Calculations with PBEsol in the unnamed code gave the maximum atomic spin moment and outward shift of the neighbours of 10 point defects in crystals that contain ruthenium, which the table reports.

```
crystal      crystal structure                                                                   defect  max. spin moment of an atom (μB)  mean outward shift of neighbours (Å)
RuTe2                     Pa-3                                      Ru-on-Te antisite, cell of 24 atoms                              0.90                                 -0.16
CoRu2Sn                Heusler                                      Co-on-Sn antisite, cell of 32 atoms                              1.81                                 -0.14
Co3RuSi4                    R3                                             Ru vacancy, cell of 31 atoms                              0.34                                 -0.08
Sr2NbRuO6                 I4/m                                O vacancy (4-fold site), cell of 29 atoms                              0.77                                 -0.08
Al6CoNiRu4                Cmmm                               Al vacancy (8-fold site), cell of 35 atoms                              0.79                                 -0.07
Al6Co3NiRu2               Pmmm  Ni-on-Al antisite (next to 6 Al, 4 Co, 2 Ni and 2 Ru), cell of 24 atoms                              0.38                                 -0.02
Co3Ru2Si5               P4/mmm                               Si vacancy (site 1 of 3), cell of 39 atoms                              0.08                                  0.00
RuP4                       P-1                         Ru-on-P antisite (site 1 of 6), cell of 30 atoms                              0.38                                  0.01
Sr2ZrRuO6                 I4/m                                             Sr vacancy, cell of 29 atoms                              1.30                                  0.05
Sr2LaRuO6                  R-3                                             Sr vacancy, cell of 29 atoms                              1.29                                  0.19
```

No consistent trend connects the outward shift of the neighbours with the maximum atomic spin moment here. A mean outward shift of the neighbours of 0.05 Å is found for the 3 crystals that contain oxygen, compared with -0.07 Å for the rest.